# Crystals of space group R3m that contain selenium: lattice parameter a and minimum optical phonon frequency

Please find below the lattice parameter a and minimum optical phonon frequency of 8 crystals of space group R3m that contain selenium, which I calculated with r2SCAN+D3(BJ) in the unnamed code.

```
crystal   a (Å)  min. optical phonon at Γ (cm⁻¹)
WSe2     3.2997                              177
NbSe2    3.4584                              134
TiSe2    3.4805                               87
ZrSe2    3.6898                               81
SnSe2    3.7829                               57
GaInSe2  3.8796                               49
InSe     4.0228                               41
ZnSnSe2  3.9646                               38
```

- There is a general tendency for the minimum optical phonon frequency to be lower where the lattice parameter a is larger.
- This does not hold for InSe and ZnSnSe2. The lattice parameter a of InSe is larger, at 4.0228 Å against 3.9646 Å, but its minimum optical phonon frequency is higher, at 41 cm⁻¹ against 38 cm⁻¹.
- At 177 cm⁻¹, the minimum optical phonon frequency of WSe2 is the highest in the table. That of ZnSnSe2, at 38 cm⁻¹, is the lowest.